The following table gives 9 crystals of space group P1 together with their band gaps, as obtained from PBEsol calculations run in GPAW. The mean atomic mass in the table is not a calculated result. It follows directly from the chemical formula. Band gaps calculated with PBEsol are usually smaller than measured ones.

| crystal | band gap (eV) | mean atomic mass (u) |
|---|---|---|
| BPO4 | 5.57 | 18 |
| Cs4H4Se3SO16 | 3.81 | 38 |
| BaPb2As2O8 | 3.17 | 64 |
| Mg4Si2GeSnO12 | 2.85 | 27 |
| AlGa2In2As5 | 0.36 | 77 |
| In10Sb3As6P | 0.00 | 100 |
| In12BiSb2As3P6 | 0.00 | 93 |
| Mg2Ag4Ge2Te7S | 0.00 | 97 |
| AlIn3Bi2P2 | 0.00 | 106 |

The mean band gap is 3.85 eV for the 4 crystals that contain oxygen and 0.07 eV for all other crystals in the table. A higher mean atomic mass and a smaller band gap tend to go together in these crystals, even if not every crystal fits the pattern. Cs4H4Se3SO16 and Mg4Si2GeSnO12 are an example that does not fit. Although the mean atomic mass of Cs4H4Se3SO16 is higher (38 u, versus 27 u for Mg4Si2GeSnO12), its band gap is larger (3.81 eV, versus 2.85 eV).